The following table contains calculated values of the densities for 16 crystals of space group Cm. The calculations were carried out in GPAW 26.7.0 with PBEsol. The values of the mean atomic mass follow directly from the chemical formula and are not calculated results.

```json
[
  {"crystal": "Si14GeSn", "density (g/cm³)": 2.9, "mean atomic mass (u)": 37},
  {"crystal": "Al5SbAs3P", "density (g/cm³)": 3.6, "mean atomic mass (u)": 51},
  {"crystal": "LiBSe2", "density (g/cm³)": 3.8, "mean atomic mass (u)": 44},
  {"crystal": "Ge6TeS5", "density (g/cm³)": 4.9, "mean atomic mass (u)": 60},
  {"crystal": "Ge4TeSe2S5", "density (g/cm³)": 4.9, "mean atomic mass (u)": 61},
  {"crystal": "Si4GeSn2C5", "density (g/cm³)": 5.0, "mean atomic mass (u)": 40},
  {"crystal": "In3AsP2", "density (g/cm³)": 5.1, "mean atomic mass (u)": 80},
  {"crystal": "Ga3InAs4", "density (g/cm³)": 5.3, "mean atomic mass (u)": 78},
  {"crystal": "ZnCu2SnSe3S", "density (g/cm³)": 5.5, "mean atomic mass (u)": 73},
  {"crystal": "Zn3HgTeS3", "density (g/cm³)": 5.7, "mean atomic mass (u)": 78},
  {"crystal": "HfSnSe2S2", "density (g/cm³)": 5.9, "mean atomic mass (u)": 87},
  {"crystal": "MnHgTe2", "density (g/cm³)": 6.7, "mean atomic mass (u)": 128},
  {"crystal": "TaMo2Si5Ge", "density (g/cm³)": 7.8, "mean atomic mass (u)": 65},
  {"crystal": "Ge2Pb3C", "density (g/cm³)": 8.1, "mean atomic mass (u)": 130},
  {"crystal": "CoNiRu2", "density (g/cm³)": 11.1, "mean atomic mass (u)": 80},
  {"crystal": "Pt4Si3Ge", "density (g/cm³)": 12.7, "mean atomic mass (u)": 117}
]
```

For most entries, a higher density is accompanied by a higher mean atomic mass. TaMo2Si5Ge and In3AsP2 run against this tendency. Although TaMo2Si5Ge has the higher density (7.8 g/cm³, compared with 5.1 g/cm³ for In3AsP2), its mean atomic mass of 65 u is lower than the 80 u of In3AsP2.

Because density is the mean atomic mass divided by the volume per atom, the smaller density of In3AsP2 relative to TaMo2Si5Ge is explained by the room its atoms take up. Its volume per atom is 26.1 Å³, compared with 13.9 Å³ for TaMo2Si5Ge, which more than offsets its heavier atoms. A further exception is given by CoNiRu2 and MnHgTe2. The higher density is found for CoNiRu2 (11.1 g/cm³ against 6.7 g/cm³), yet its mean atomic mass (80 u) is lower than that of MnHgTe2 (128 u). MnHgTe2 is the less dense of the two although its atoms are heavier. This is explained by the larger volume per atom of MnHgTe2, 31.6 Å³ against 11.9 Å³ for CoNiRu2. Since density is the mean atomic mass divided by the volume per atom, the larger volume outweighs the larger mass.